## Maximum gap near the Fermi level and distance to the site's neighbours of point defects in crystals that contain silicon

The table below lists the maximum gap near the Fermi level and distance to the site's neighbours of 10 point defects in crystals that contain silicon, all calculated with PBE in VASP 6.6.1.

\begin{tabular}{lrrrr}
\hline
crystal & crystal structure & defect & max. gap near the Fermi level (eV) & mean distance to neighbours (Å) \\
\hline
Si3Sn & R3 & Al-doped, cell of 24 atoms & 0.2 & 2.53 \\
Si2Ge & C2/m & 25\% Ga & 0.3 & 2.44 \\
SiPbC2 & P3m1 & 8.33\% Ga & 0.4 & 2.03 \\
Si11Sn & Cm & P-doped, cell of 36 atoms & 0.5 & 2.45 \\
HfTiSi2C4 & P3m1 & Ga-doped, cell of 32 atoms & 1.0 & 2.09 \\
HfSi5C6 & Pm & N-doped, cell of 24 atoms & 1.0 & 1.96 \\
Si3SnO8 & C2/m & 12.5\% N & 1.4 & 1.91 \\
SiC7 & P-42m & As-doped, −1\% biaxial strain in the (001) plane, cell of 32 atoms & 2.4 & 1.81 \\
SiGeO4 & I-4 & Ga-doped, +2.25\% biaxial strain in the (001) plane, cell of 24 atoms & 4.1 & 1.84 \\
MgSiO3 & Imm2 & B-doped, cell of 30 atoms & 4.2 & 1.84 \\
\hline
\end{tabular}

The maximum gap near the Fermi level ranges from 0.2 eV for Al-doped Si3Sn to 4.2 eV for B-doped MgSiO3. Crystals with a larger maximum gap near the Fermi level tend to have a smaller distance to the site's neighbours. Not every pair follows this pattern. Although B-doped MgSiO3 has a larger maximum gap near the Fermi level than As-doped SiC7, 4.2 eV versus 2.4 eV, its distance to the site's neighbours of 1.84 Å is larger than that of As-doped SiC7, which is 1.81 Å. The mean maximum gap near the Fermi level is 3.2 eV among the 3 crystals that contain oxygen and 0.8 eV among the remaining ones.